The transverse speed of sound and shear modulus of 12 crystals that contain sulfur have been calculated with MACE-MPA-0+D3(BJ), using MACE. The results are collected in the following table.

| crystal | transverse speed of sound (km/s) | shear modulus (GPa) |
|---|---|---|
| Zn3Cd3Se5S (P3m1) | 1.789 | 17 |
| LaLuS3 (P2_1/m) | 2.129 | 25 |
| Hg3SeS2 (P3m1) | 1.216 | 11 |
| MgHgS2 (P3m1) | 1.604 | 13 |
| Y4As2S3 (P-6m2) | 2.427 | 26 |
| Cd4Hg2SeS5 (P3m1) | 1.442 | 12 |
| Li2GeS3 (Cmc2_1) | 2.471 | 16 |
| Mg2CdSeS2 (Cmc2_1) | 2.099 | 15 |
| RbNaS3 (Cmc2_1) | 1.901 | 9 |
| VCu3SeS3 (R3m) | 2.606 | 30 |
| In2CdSe3S (P1) | 1.683 | 15 |
| Sb4Te4SeS (P2/m) | 1.686 | 18 |

Where the shear modulus is higher, the transverse speed of sound is mostly higher too. This tendency is not followed by MgHgS2 and RbNaS3. Although MgHgS2 has the higher shear modulus (13 GPa, compared with 9 GPa for RbNaS3), its transverse speed of sound of 1.604 km/s is lower than the 1.901 km/s of RbNaS3. A further exception is found for Sb4Te4SeS and Mg2CdSeS2: the shear modulus of Sb4Te4SeS is higher (18 GPa against 15 GPa), yet its transverse speed of sound is lower (1.686 km/s against 2.099 km/s). Averaged over the 3 crystals that contain mercury, the transverse speed of sound is 1.421 km/s, while the remaining crystals average 2.088 km/s. The highest transverse speed of sound in the table is found for VCu3SeS3 (2.606 km/s), the lowest for Hg3SeS2 (1.216 km/s).